Results for sheets that contain tellurium: minimum direct gap, electron affinity and ionisation energy

This table gives the minimum direct gap, electron affinity and ionisation energy of 6 sheets that contain tellurium. All values were calculated with r2SCAN+D3(BJ) using VASP. The structures used here are those obtained from an earlier relaxation with PBE+D3(BJ).

| crystal | form | minimum direct gap (eV) | electron affinity (eV) | ionisation energy (eV) |
|---|---|---|---|---|
| Bi2Sb4Te3Se6 | 2 layers | 0.7 | 4.6 | 5.38 |
| Sb4Te3S3 | 2 layers | 0.5 | 4.6 | 5.05 |
| Sb2Te2S | 2 layers | 0.5 | 4.5 | 4.92 |
| Bi2Te2Se | single layer | 1.5 | 4.4 | 5.58 |
| As2Te3 | 3 layers | 0.6 | 4.3 | 4.86 |
| InTe | 2 layers | 1.5 | 4.0 | 5.26 |

The mean minimum direct gap is 0.6 eV among the 3 crystals that contain antimony and 1.2 eV among the others. There is a general tendency for the ionisation energy to be higher when the minimum direct gap is larger. The tendency does not hold for As2Te3 and Sb4Te3S3. The minimum direct gap of As2Te3 is larger (0.6 eV, against 0.5 eV for Sb4Te3S3). Its ionisation energy is lower (4.86 eV, against 5.05 eV).